Elemental crystals: elastic constant C11, Poisson's ratio, elastic constant C12 and Young's modulus

Calculations with PBE+D3(BJ), performed in VASP, provide the elastic constant C11, Poisson's ratio, elastic constant C12 and Young's modulus of the 8 elemental crystals tabulated below.

```
crystal,structure,C11 (GPa),Poisson's ratio,C12 (GPa),Young's modulus (GPa)
Ge,diamond,107.5,0.209,41,110.0
Se,P3_121,35.9,0.220,9,46.5
Se,P3_221,36.1,0.221,9,46.4
Te,P3_221,54.7,0.231,12,59.2
Te,P3_121,55.3,0.232,12,59.2
S,P3_121,14.0,0.259,5,23.4
Sn,diamond,58.9,0.277,30,52.9
In,I4/mmm,50.8,0.448,35,12.9
```

In general, the elastic constant C12 is higher where the elastic constant C11 is higher. The trend does not hold for all pairs. The elastic constant C11 of Te (P3_121) is higher than that of In (55.3 GPa against 50.8 GPa), but its elastic constant C12 is lower (12 GPa against 35 GPa).